Maximum shift of a host atom, density of states near the Fermi level and outward shift of the neighbours of point defects in crystals that contain platinum

For 11 point defects in crystals that contain platinum, the maximum shift of a host atom, density of states near the Fermi level and outward shift of the neighbours were calculated with PBEsol using VASP 6.6.1. The values are given below.

| crystal | crystal structure | defect | max. shift of a host atom (Å) | DOS within 0.4 eV of the Fermi level (states/eV per atom) | mean outward shift of neighbours (Å) |
|---|---|---|---|---|---|
| Pt2SiGe | Pmma | Si-on-Ge antisite, cell of 32 atoms | 0.06 | 0.19 | -0.055 |
| Fe6CoPt | P4/mmm | Co vacancy, cell of 31 atoms | 0.06 | 0.80 | -0.065 |
| In2Pt | antifluorite | Pt-on-In antisite, cell of 24 atoms | 0.07 | 0.37 | -0.013 |
| Cu6PtRh | P-6m2 | Cu vacancy (site 2 of 2), cell of 23 atoms | 0.09 | 0.63 | -0.021 |
| PtRu2 | Immm | Pt vacancy, cell of 26 atoms | 0.12 | 0.96 | -0.033 |
| CoPtSi4 | R-3m | Co-on-Pt antisite, cell of 24 atoms | 0.14 | 0.25 | -0.126 |
| BaPtSi3 | I4mm | Si-on-Pt antisite, cell of 25 atoms | 0.15 | 0.28 | 0.108 |
| PtSb2 | Pa-3 | Sb-on-Pt antisite, cell of 24 atoms | 0.18 | 0.29 | 0.177 |
| PdPtSi | Amm2 | Pd-on-Si antisite (next to 4 Pd and 5 Pt), cell of 36 atoms | 0.22 | 0.34 | 0.129 |
| PdPt3Si2 | Amm2 | Si-on-Pd antisite (site 1 of 2), cell of 36 atoms | 0.26 | 0.21 | 0.026 |
| Pt4SiGe | C2/m | Pt-on-Si antisite, cell of 24 atoms | 0.41 | 0.39 | 0.115 |

No clear relation between maximum shift of a host atom and density of states near the Fermi level is seen in this table. Of the crystals listed, 6 contain silicon. Their mean density of states near the Fermi level is 0.28 states/eV per atom, against 0.61 states/eV per atom for the remainder. Of all entries, the Pt vacancy in PtRu2 has the highest density of states near the Fermi level, at 0.96 states/eV per atom, while the Si-on-Ge antisite in Pt2SiGe has the lowest density of states near the Fermi level, at 0.19 states/eV per atom.